# Table of band gap on the k-point mesh and maximum atomic spin moment for crystals that contain cobalt

Below are the band gap on the k-point mesh and maximum atomic spin moment of 13 crystals that contain cobalt. They were calculated, not measured. The method was r2SCAN, and the program was VASP 6.6.1. The crystal structures had been relaxed with PBE+U before these calculations. Gaps under 0.1 eV are given as zero. The mean atomic mass was taken from the formula. The calculations do not affect it.

| crystal | mean atomic mass (u) | gap on the k-point mesh (eV) | max. spin moment of an atom (μB) |
|---|---|---|---|
| Rb4CoNi3F12 (R-3m) | 40 | 2.0 | 2.73 |
| Ti2CdCoO6 (Pmc2_1) | 36 | 1.5 | 2.67 |
| Rb2NaCoF6 (I4/mmm) | 37 | 1.1 | 3.23 |
| MgCo3Sn4O12 (Im-3) | 43 | 0.7 | 2.65 |
| CoAg2F5 (C2/c) | 46 | 0.5 | 3.15 |
| CoAg2F4 (Pbam) | 50 | 0.3 | 2.76 |
| K3Na3CoO4 (P6_3mc) | 28 | 0.2 | 2.55 |
| ZnFe4CoO8 (F-43m) | 34 | 0.0 | 4.13 |
| Co5BiO8 (R-3m) | 45 | 0.0 | 2.68 |
| Na3CoNi4O8 (C2/m) | 31 | 0.0 | 1.60 |
| CoAg6O4 (P6_3mc) | 70 | 0.0 | 2.62 |
| Sr5Co2MoO10 (I4/mmm) | 45 | 0.0 | 2.57 |
| Mn6CoBiO12 (P1) | 39 | 0.0 | 3.90 |

Sorting the crystals by maximum atomic spin moment does not put them in any clear order of band gap on the k-point mesh.